# Calculated distance to the site's neighbours and maximum atomic spin moment for titanium-doped crystals

For 13 titanium-doped crystals, distance to the site's neighbours and maximum atomic spin moment were calculated with r2SCAN in the unnamed plane-wave code. The table sums up what came out.

| crystal | crystal structure | defect | mean distance to neighbours (Å) | max. spin moment of an atom (μB) |
|---|---|---|---|---|
| AlBiO3 | R3c | Ti-doped, cell of 40 atoms | 2.179 | 0.765 |
| Nb2Cu3O8 | P-1 | Ti-doped, cell of 26 atoms | 2.006 | 0.672 |
| Ba3V2O8 | R-3m | Ti-doped, cell of 26 atoms | 1.805 | 0.323 |
| ZnS | P6_3mc | Ti-doped, cell of 32 atoms | 2.427 | 1.479 |
| CdSiP2 | I-42d | Ti-doped, cell of 40 atoms | 2.494 | 1.334 |
| CaAl2O4 | P2_1/m | Ti-doped, cell of 56 atoms | 1.996 | 0.688 |
| Al6GaP7 | Cm | Ti-doped, cell of 42 atoms | 2.437 | 0.731 |
| BaSi2 | Pnma | Ti-doped, cell of 24 atoms | 2.648 | 1.235 |
| PbTe | rock salt | Ti-doped, cell of 32 atoms | 3.051 | 1.818 |
| InHgAsSe | R3m | Ti-doped, cell of 28 atoms | 2.506 | 0.754 |
| Mg3Nb6O11 | P-3m1 | Ti-doped, cell of 40 atoms | 2.077 | 0.228 |
| In2Si2O7 | C2/m | Ti-doped, cell of 44 atoms | 2.081 | 0.763 |
| ScAl2InO6 | R3 | Ti-doped, cell of 40 atoms | 2.033 | 0.645 |

For maximum atomic spin moment, the range runs from 0.228 μB for Ti-doped Mg3Nb6O11 up to 1.818 μB for Ti-doped PbTe. Sorting by maximum atomic spin moment mostly sorts by distance to the site's neighbours as well: crystals with a larger maximum atomic spin moment generally show a larger distance to the site's neighbours. Ti-doped ZnS goes against this: its maximum atomic spin moment is larger than that of Ti-doped InHgAsSe (1.479 μB against 0.754 μB), yet its distance to the site's neighbours is smaller (2.427 Å against 2.506 Å). The same kind of exception shows up for Ti-doped CaAl2O4 and Ti-doped Mg3Nb6O11. Although Ti-doped CaAl2O4 has the larger maximum atomic spin moment of the two (0.688 μB vs. 0.228 μB), its distance to the site's neighbours of 1.996 Å is smaller than the 2.077 Å of Ti-doped Mg3Nb6O11. If we split the table, the 7 crystals that contain oxygen come to 0.583 μB on average for maximum atomic spin moment, and the remaining ones to 1.225 μB.